This table summarizes outward shift of the neighbours, maximum shift of a host atom and maximum gap near the Fermi level of 6 silver vacancies, as computed at the PBEsol level with GPAW 26.7.0.

| crystal | crystal structure | defect | mean outward shift of neighbours (Å) | max. shift of a host atom (Å) | max. gap near the Fermi level (eV) |
|---|---|---|---|---|---|
| Ga2CuAgSe4 | I-4 | Ag vacancy, cell of 31 atoms | -0.222 | 0.230 | 0.315 |
| AlGaAg2Se4 | I-4 | Ag vacancy (site 2 of 2), cell of 31 atoms | -0.196 | 0.218 | 0.852 |
| AgGaS2 | I-42d | Ag vacancy, cell of 31 atoms | -0.153 | 0.168 | 1.085 |
| AgH | wurtzite | Ag vacancy, cell of 35 atoms | -0.083 | 0.176 | 0.885 |
| LiAg2BrCl2 | P3m1 | Ag vacancy (next to 3 Br and 3 Cl), cell of 23 atoms | -0.007 | 0.158 | 1.795 |
| AgCl | rock salt | Ag vacancy, cell of 31 atoms | 0.077 | 0.077 | 0.895 |

With 0.230 Å, the maximum shift of a host atom of the Ag vacancy in Ga2CuAgSe4 is the largest in the set. At the other end, the Ag vacancy in AgCl has 0.077 Å. Where the maximum shift of a host atom is larger, the outward shift of the neighbours is usually smaller. An exception is the Ag vacancy in AgH, whose maximum shift of a host atom of 0.176 Å exceeds that of the Ag vacancy in AgGaS2 (0.168 Å), yet whose outward shift of the neighbours (-0.083 Å) is larger than that of the Ag vacancy in AgGaS2 (-0.153 Å). The 3 crystals that contain gallium have a mean maximum shift of a host atom of 0.205 Å, the others 0.137 Å.